# Crystals of space group P2_1: band gaps

This table collects calculated band gaps for 9 crystals of space group P2_1, obtained with HSE06@PBE in GPAW. The calculations used crystal structures that had been relaxed beforehand with PBEsol. The mean atomic mass is taken from the formula, so it is not an output of the calculations. Whether all of these crystals can be made is not shown by the calculations, and some exist only on paper.

| crystal | band gap (eV) | mean atomic mass (u) |
|---|---|---|
| Cs2HgI4 | 2.9 | 139.14 |
| MgZnSi2N4 | 5.2 | 25.24 |
| SnO2 | 3.7 | 50.24 |
| Na5AlSe2S2 | 3.4 | 36.40 |
| Na5YSe2S2 | 3.5 | 42.59 |
| NbInTe2O2 | 1.0 | 82.49 |
| ZnTeH4N2 | 3.2 | 28.13 |
| NaCaSiHO4 | 6.4 | 19.52 |
| ZnH4SN2 | 4.4 | 16.19 |

As a tendency, the mean atomic mass decreases as the band gap increases, so crystals with a larger band gap mostly show a lower mean atomic mass. SnO2 goes against this tendency: its band gap is larger than that of ZnTeH4N2 (3.7 eV against 3.2 eV), yet its mean atomic mass is higher (50.24 u against 28.13 u). Grouping the crystals shows that the 3 which contain hydrogen reach a mean band gap of 4.7 eV, against 3.3 eV for the others. Among these crystals, the band gap is largest for NaCaSiHO4 (6.4 eV) and smallest for NbInTe2O2 (1.0 eV).